For 9 crystals that contain vanadium, volume per atom, density and density of states near the Fermi level as calculated with PBE using Quantum ESPRESSO. The mean atomic mass is not a calculated result. It follows from the formula.

| crystal | structure | volume per atom (Å³) | density (g/cm³) | mean atomic mass (u) | DOS within 0.2 eV of the Fermi level (states/eV per atom) |
|---|---|---|---|---|---|
| VO2 | I4_1/amd | 10.97 | 4.18 | 27.65 | 0.7 |
| Ca2VRhO6 | P4/mmm | 11.55 | 4.74 | 33.00 | 0.4 |
| Sr2ScVO6 | P4/mmm | 12.64 | 4.82 | 36.71 | 0.1 |
| VP | NiAs type | 13.36 | 5.09 | 40.96 | 0.6 |
| V2B3 | Cmcm | 8.32 | 5.36 | 26.86 | 0.4 |
| VCoP2 | P6_3/mmc | 12.74 | 5.60 | 42.96 | 0.6 |
| HfVSi4 | Amm2 | 14.79 | 6.39 | 56.96 | 0.6 |
| V2InC | P6_3/mmc | 13.43 | 7.07 | 57.18 | 0.7 |
| Ta3VP4 | Pmm2 | 15.36 | 9.70 | 89.71 | 0.2 |

- Where volume per atom is larger, mean atomic mass is mostly higher as well.
- VP and VCoP2 go against this. VP has the larger volume per atom (13.36 Å³ against 12.74 Å³) but a lower mean atomic mass (40.96 u against 42.96 u).
- Crystals that contain phosphorus (3 of them) average 13.82 Å³ in volume per atom, against 11.95 Å³ for the others.
- Ta3VP4 has the largest volume per atom (15.36 Å³), and V2B3 has the smallest volume per atom (8.32 Å³).

PBE usually gives volumes slightly larger than measured, and so densities slightly too low.